The following table gives calculated values for the densities of states near the Fermi level of 12 crystals that contain niobium. The calculations were carried out in Quantum ESPRESSO 7.5 with WC. These calculations start from crystal structures that had been relaxed with PBE. We should point out that the mean atomic mass is simply obtained from the formula and was not calculated.

| crystal | structure | mean atomic mass (u) | DOS within 0.2 eV of the Fermi level (states/eV per atom) |
|---|---|---|---|
| TaNbN2 | P-6m2 | 75.5 | 0.534 |
| Nb2V3C5 | I4/mmm | 39.9 | 0.537 |
| NbWSi4 | C2/m | 64.8 | 0.265 |
| NbO2 | P4_2/mnm | 41.6 | 0.516 |
| NbNiSi4 | F222 | 44.0 | 0.708 |
| HfNbSi2Ge2 | C2 | 78.8 | 0.288 |
| Ta2NbC3 | Immm | 81.8 | 0.322 |
| TaNb2C3 | Immm | 67.1 | 0.337 |
| TiNbO4 | P-4m2 | 34.1 | 0.670 |
| TaNb3N4 | R-3m | 64.5 | 0.457 |
| Hf3Nb2C5 | I4/mmm | 78.1 | 0.281 |
| Ti3NbSi4 | Pm | 43.6 | 0.483 |

Of the crystals in the table, NbNiSi4 has the highest density of states near the Fermi level, 0.708 states/eV per atom, and NbWSi4 has the lowest, 0.265 states/eV per atom. When we compare mean atomic mass and density of states near the Fermi level, we find that they tend to move in opposite directions: a higher mean atomic mass mostly goes with a lower density of states near the Fermi level. The trend does not hold for TaNbN2 and TaNb3N4. Although the mean atomic mass of TaNbN2 is higher (75.5 u compared with 64.5 u), its density of states near the Fermi level of 0.534 states/eV per atom is higher than the 0.457 states/eV per atom of TaNb3N4. The crystals NbWSi4 and TaNb3N4 agree closely in mean atomic mass (64.8 u against 64.5 u) but differ markedly in density of states near the Fermi level (0.265 states/eV per atom against 0.457 states/eV per atom).